## Crystals that contain nitrogen: Poisson's ratio and bulk modulus

Table contents: Poisson's ratio and bulk modulus of 13 crystals that contain nitrogen, from PET-OMat-S calculations performed with UPET.

```
crystal      structure  Poisson's ratio  bulk modulus (GPa)
YSc2Al3N6         C2/m             0.21              157.76
Ti2VCN2           Immm             0.24              274.32
HfWMo2N4          P2/m             0.25              316.87
W5Mo3N8             Cm             0.26              332.50
Nb2CrWN4          Amm2             0.26              312.10
Al3GaIn2N6          Cm             0.26              158.81
ScAl5N6             R3             0.26              175.54
HfCrN2           P-6m2             0.27              287.48
Hf3Ti3Cr2N8       Immm             0.28              247.28
HfVN2              P-6             0.28              246.58
ZrHf2Si3N8          P1             0.29              157.43
NbMoCN          P4/mmm             0.33              301.64
Ta2Nb3N5          R-3m             0.39              279.02
```

No correlation between Poisson's ratio and bulk modulus can be identified from these values. Among the listed crystals, bulk modulus is highest for W5Mo3N8 (332.50 GPa) and lowest for ZrHf2Si3N8 (157.43 GPa). Averaged over the 3 crystals that contain aluminium, the bulk modulus is 164.04 GPa. The other crystals average 275.52 GPa.

The synthesisability of these crystals is outside the scope of such calculations. Some have not been prepared and are known only theoretically.